Calculations with B3LYP in VASP gave the minimum direct gaps for 13 crystals that contain oxygen, which are tabulated below. The crystal structures had been relaxed with LDA before these calculations. Unlike the other columns, the mean atomic mass was derived from the formula rather than calculated.

```json
[
  {"crystal": "NaSbO3", "structure": "R3c", "mean atomic mass (u)": 38.5, "minimum direct gap (eV)": 3.330},
  {"crystal": "SnSiO4", "structure": "Cmmm", "mean atomic mass (u)": 35.1, "minimum direct gap (eV)": 4.602},
  {"crystal": "ScTaO4", "structure": "P-4m2", "mean atomic mass (u)": 48.3, "minimum direct gap (eV)": 4.853},
  {"crystal": "NaBiO3", "structure": "R3c", "mean atomic mass (u)": 56.0, "minimum direct gap (eV)": 1.980},
  {"crystal": "SrHfO3", "structure": "cubic perovskite", "mean atomic mass (u)": 62.8, "minimum direct gap (eV)": 6.035},
  {"crystal": "BaSrHfTiO6", "structure": "Pmm2", "mean atomic mass (u)": 54.7, "minimum direct gap (eV)": 4.535},
  {"crystal": "GeSnO3", "structure": "Amm2", "mean atomic mass (u)": 47.9, "minimum direct gap (eV)": 4.764},
  {"crystal": "TiSiO4", "structure": "Cmmm", "mean atomic mass (u)": 23.3, "minimum direct gap (eV)": 2.990},
  {"crystal": "SnPbO3", "structure": "Amm2", "mean atomic mass (u)": 74.8, "minimum direct gap (eV)": 4.588},
  {"crystal": "BaTi2PbO6", "structure": "Fm-3m", "mean atomic mass (u)": 53.6, "minimum direct gap (eV)": 3.710},
  {"crystal": "NaPO3", "structure": "R-3c", "mean atomic mass (u)": 20.4, "minimum direct gap (eV)": 3.758},
  {"crystal": "PbTiO3", "structure": "cubic perovskite", "mean atomic mass (u)": 60.6, "minimum direct gap (eV)": 3.050},
  {"crystal": "Cs4WTeO6", "structure": "P3", "mean atomic mass (u)": 78.3, "minimum direct gap (eV)": 3.940}
]
```

The minimum direct gap and the mean atomic mass did not follow each other in any evident way. For the 3 crystals that contain sodium, the mean minimum direct gap came to 3.023 eV. For the remaining crystals it came to 4.307 eV.